### Calculated electron affinity, band gap and mean nearest-neighbour distance for films with (11-20) faces that contain arsenic

The table lists the electron affinity, band gap and mean nearest-neighbour distance of 7 films with (11-20) faces that contain arsenic, calculated with r2SCAN+rVV10 in the unnamed plane-wave code.

| crystal | crystal structure | film | electron affinity (eV) | band gap (eV) | mean nearest-neighbour distance (Å) |
|---|---|---|---|---|---|
| Al4SbAsP2(11-20) | R3m | 4.0 Å | 3.650 | 2.253 | 2.35 |
| Al5As3P2(11-20) | R3m | 8.0 Å | 4.227 | 1.558 | 2.38 |
| Zn2AsBr(11-20) | R3m | 8.1 Å | 3.884 | 1.634 | 2.39 |
| ZnInAsTe(11-20) | R3m | 4.3 Å | 3.455 | 1.960 | 2.49 |
| GaInAs2(11-20) | P3m1 | 10.4 Å | 3.975 | 1.290 | 2.50 |
| BaMg2As2(11-20) | P-3m1 | 11.2 Å | 2.729 | 1.395 | 2.77 |
| RbPb2AsBr2(11-20) | P-6m2 | 8.6 Å | 3.186 | 1.020 | 3.01 |

As the band gap increases, the mean nearest-neighbour distance mostly decreases. The tendency fails for ZnInAsTe(11-20) and Al5As3P2(11-20). Although ZnInAsTe(11-20) has the larger band gap, 1.960 eV against 1.558 eV, its mean nearest-neighbour distance of 2.49 Å is larger than the 2.38 Å of Al5As3P2(11-20).